### Crystals that contain silicon compared by densities of states near the Fermi level

For 9 crystals that contain silicon we have calculated the densities of states near the Fermi level with PBE, using CP2K 2026.2, and the results are collected in the following table. The crystal structures used here had been relaxed beforehand with PBEsol. The mean atomic mass listed in the table follows from the formula of each crystal and does not depend on the calculations.

| crystal | mean atomic mass (u) | DOS within 0.2 eV of the Fermi level (states/eV per atom) |
|---|---|---|
| CaVSi (P4/nmm) | 39.70 | 0.66 |
| HfCo2Si2 (I4/mmm) | 70.51 | 0.49 |
| CoNiRuSi6 (P3m1) | 43.02 | 0.37 |
| LaCu2Si2 (I4/mmm) | 64.43 | 0.26 |
| Ni3Pd3Si2Ge (P-6) | 69.35 | 0.25 |
| Ni2Pt4SiGe2 (Amm2) | 119.01 | 0.24 |
| CaMgSi2Ge2 (R3m) | 44.30 | 0.21 |
| Pt2Si (P-62m) | 139.41 | 0.20 |
| WMoSi3Ge (P4mm) | 72.78 | 0.12 |

- In most cases, a crystal with a higher mean atomic mass has a lower density of states near the Fermi level, though this should be read as a tendency rather than a strict rule.
- HfCo2Si2 is one case that doesn't fit. Its mean atomic mass of 70.51 u is higher than the 44.30 u of CaMgSi2Ge2. Its density of states near the Fermi level of 0.49 states/eV per atom is higher than the 0.21 states/eV per atom of CaMgSi2Ge2.
- The 4 crystals that contain germanium have a mean density of states near the Fermi level of 0.20 states/eV per atom, while the remaining ones average 0.40 states/eV per atom.

Calculations of this kind do not tell us whether all of these crystals can actually be made, and some of them exist only on paper.